We calculated the maximum zone-centre phonon frequency without LO shift and density of 8 crystals that contain germanium. The method was SevenNet-l3i5, and the program was SevenNet. The column for mean atomic mass needs no calculation. The formula of each crystal determines it.

| crystal | structure | mean atomic mass (u) | max. phonon at Γ, no LO shift (cm⁻¹) | density (g/cm³) |
|---|---|---|---|---|
| Ti2GePbO6 | P4/mmm | 47.16 | 787.1 | 6.5 |
| Si5Ge2SnC4 | Cm | 37.70 | 718.1 | 4.3 |
| ZrGeO4 | P4/mmm | 37.98 | 655.9 | 6.0 |
| Mg2CuGeO4 | R3m | 31.10 | 533.3 | 4.9 |
| Si2Ge3Sn | Pmn2_1 | 65.46 | 425.9 | 4.5 |
| Ta3Co3SiGe2 | P-6 | 99.22 | 381.0 | 11.8 |
| CuAgGeTe3 | Cm | 104.47 | 208.2 | 5.8 |
| CdAg2Ge | Heusler | 100.19 | 122.6 | 8.5 |

Crystals with a higher mean atomic mass tend to have a lower maximum zone-centre phonon frequency without LO shift. The trend is not strict. Ti2GePbO6 and Mg2CuGeO4 run against this trend. Ti2GePbO6 has the higher mean atomic mass (47.16 u against 31.10 u). Yet its maximum zone-centre phonon frequency without LO shift is higher, at 787.1 cm⁻¹ against 533.3 cm⁻¹. The 3 crystals that contain oxygen have a mean maximum zone-centre phonon frequency without LO shift of 658.8 cm⁻¹. For the others, the mean is 371.2 cm⁻¹.